### Computed Young's modulus and transverse speed of sound of crystals that contain oxygen

Calculations with MACE-MPA-0 in MACE give the Young's modulus and transverse speed of sound of 14 crystals that contain oxygen. The table collects the results.

```
crystal,Young's modulus (GPa),transverse speed of sound (km/s)
YCu3Au2O6 (C2/m),43.24,1.486
NaSbO2 (C2/c),48.45,2.036
YBiO4 (I4_1/amd),80.76,2.191
TiSnPb2O6 (P4mm),82.77,2.033
RbAlGeO4 (P6_3),84.31,3.081
Zn7CuO8 (Amm2),96.19,2.540
AlGaIn2O6 (Imm2),101.37,2.985
ScBSO2 (Cc),119.04,3.776
Cd4SiGeO8 (P2/m),143.86,2.786
ZrTi2NbGe4O16 (I222),148.52,3.428
HfNbPb2O6 (P4/mmm),150.11,2.464
LiInSi2O6 (Pmm2),155.25,3.728
NaLiNb2O6 (Cmmm),223.18,4.629
Mg2NiO3 (Immm),250.87,4.768
```

A trend is visible. Crystals with a higher Young's modulus mostly show a higher transverse speed of sound. Compare HfNbPb2O6 and RbAlGeO4. The Young's modulus of HfNbPb2O6 is higher, at 150.11 GPa against 84.31 GPa. Yet its transverse speed of sound is lower: 2.464 km/s against 3.081 km/s. At the top of the range lies Mg2NiO3, with a transverse speed of sound of 4.768 km/s. At the bottom lies YCu3Au2O6, with 1.486 km/s.

Calculations of this kind do not show whether all of these crystals can be made. Some of them exist only on paper.